The table below gives the band gaps of 7 crystals with the half-Heusler structure that contain bismuth, as calculated with HSE06 in VASP 6.6.1. The crystal structures had previously been relaxed with r2SCAN, and these calculations were made on the relaxed structures. It should be understood that the mean atomic mass follows from the formula and is not a calculated result.

| crystal | band gap (eV) | mean atomic mass (u) |
|---|---|---|
| ScNiBi | 0.28 | 104.2 |
| HfCoBi | 1.22 | 148.8 |
| InNiBi | 0.00 | 127.5 |
| TaRuBi | 1.25 | 163.7 |
| YPtBi | 0.00 | 164.3 |
| ZrCoBi | 1.31 | 119.7 |
| HfRhBi | 0.76 | 163.5 |

The band gap and the mean atomic mass do not appear to be related in any systematic way here.